## Computed surface energy and mean nearest-neighbour distance of some films that contain phosphorus

Calculations with PET-OMat-S in UPET give the surface energy and mean nearest-neighbour distance of the 11 films that contain phosphorus collected in the table.

| crystal | crystal structure | film | surface energy (J/m²) | mean nearest-neighbour distance (Å) |
|---|---|---|---|---|
| Nb3AsP2(010) | Imm2 | 15.2 Å | 2.32 | 2.523 |
| MnCoP2(010) | Pmn2_1 | 15.3 Å | 2.23 | 2.246 |
| BeSiP2(11-20) | R3m | 9.0 Å | 0.94 | 2.155 |
| NiSi2P3(010) | Imm2 | 11.1 Å | 0.79 | 2.252 |
| AlGa2P3(010) | Imm2 | 5.8 Å | 0.78 | 2.355 |
| GaInP2(110) | I-42d | 6.0 Å | 0.68 | 2.405 |
| Al3Ga3Sb2As3P(010) | Cm | 12.3 Å | 0.53 | 2.470 |
| Al3In3SbAs3P2(10-10) | P31m | 12.4 Å | 0.48 | 2.478 |
| In5Sb2AsP2(010) | Cm | 6.5 Å | 0.44 | 2.647 |
| In2AsP(11-20) | P3m1 | 10.7 Å | 0.44 | 2.588 |
| VPO4(100) | I-4 | 5.2 Å | 0.31 | 1.616 |

Knowing the surface energy of a crystal in this table tells us little about its mean nearest-neighbour distance.